We consider 8 films with (11-20) faces. Their minimum direct gap and electron affinity were calculated with GPAW at the PBE level and are listed below.

```
crystal,crystal structure,film,minimum direct gap (eV),electron affinity (eV)
Al2AsP(11-20),P3m1,11.9 Å,1.687,3.87
ZnSiN2(11-20),R3m,6.1 Å,1.468,4.23
Ga3As2P(11-20),P3m1,3.9 Å,1.841,3.62
Cs2GaAgCl6(11-20),P-3m1,11.1 Å,2.181,3.41
Na2BrCl(11-20),R-3m,10.4 Å,3.827,2.21
Ge(11-20),R-3,"12.5 Å, H-capped",0.493,4.10
Si5C(11-20),P3m1,3.6 Å,0.765,4.41
BaCO3(11-20),R3m,10.8 Å,3.966,1.22
```

Of the crystals listed, Si5C(11-20) has the largest electron affinity, 4.41 eV, and BaCO3(11-20) the smallest, 1.22 eV. The electron affinity and the minimum direct gap tend to move in opposite directions: where the electron affinity is larger, the minimum direct gap is usually smaller. Compare ZnSiN2(11-20) with Ge(11-20). The electron affinity is larger for ZnSiN2(11-20) (4.23 eV, against 4.10 eV), while the minimum direct gap of ZnSiN2(11-20) is larger (1.468 eV, against 0.493 eV).